### Values of maximum shift of a host atom and defect formation energy for point defects in crystals that contain selenium

The following table covers 6 point defects in crystals that contain selenium. It shows their calculated maximum shift of a host atom and defect formation energy, obtained with PET-OMat-S in UPET 0.3.1.

```
crystal      crystal structure                                                                     defect  max. shift of a host atom (Å)  defect formation energy (eV)
SnSeS                      R3m                                 Sn vacancy (site 2 of 2), cell of 23 atoms                          0.077                           5.0
Zn3TeSeS                  P3m1                        Zn vacancy (next to 1 S and 3 Se), cell of 35 atoms                          0.156                           2.8
Cd3SeS2                   P31m                                  S vacancy (site 2 of 2), cell of 35 atoms                          0.623                           2.5
MnSe                      Immm  N interstitial, +2% biaxial strain in the (11-20) plane, cell of 37 atoms                          0.774                           1.4
Cd2TeSe                  P-4m2   Se interstitial, +2% biaxial strain in the (001) plane, cell of 33 atoms                          1.249                           1.0
Sc2ZrAs2Se2               Pmmm                                          Se interstitial, cell of 29 atoms                          1.416                           0.1
```

The maximum shift of a host atom is largest for the Se interstitial in Sc2ZrAs2Se2 (1.416 Å) and smallest for the Sn vacancy in SnSeS (0.077 Å). The defect formation energy and the maximum shift of a host atom give exactly opposite orders. Sorting by one reverses the sequence obtained by sorting by the other. The 3 crystals that contain sulfur have a mean maximum shift of a host atom of 0.285 Å. For the rest, the mean is 1.146 Å.

All defects here carry no charge, and their energies refer to atoms exchanged with the pure elements.